Crystals with the zinc-blende structure, band gap and lattice parameter a

Here are calculated band gap and lattice parameter a for 9 crystals with the zinc-blende structure. The calculations were done with PBE in the unnamed code.

| crystal | band gap (eV) | a (Å) |
|---|---|---|
| BN | 4.46 | 3.624 |
| AlAs | 1.50 | 5.728 |
| NaCl | 4.85 | 6.253 |
| MnS | 0.00 | 4.982 |
| InN | 0.00 | 5.049 |
| BiAs | 0.00 | 6.704 |
| GaN | 1.54 | 4.549 |
| InSb | 0.00 | 6.635 |
| KCl | 4.73 | 7.069 |

Of all entries, KCl has the largest lattice parameter a, at 7.069 Å, and BN has the smallest, at 3.624 Å. I see no clear relation between band gap and lattice parameter a in this table. Averaged over the 3 crystals that contain nitrogen, the lattice parameter a is 4.407 Å, against 6.229 Å for the rest.

Band gaps from PBE usually fall below the measured ones.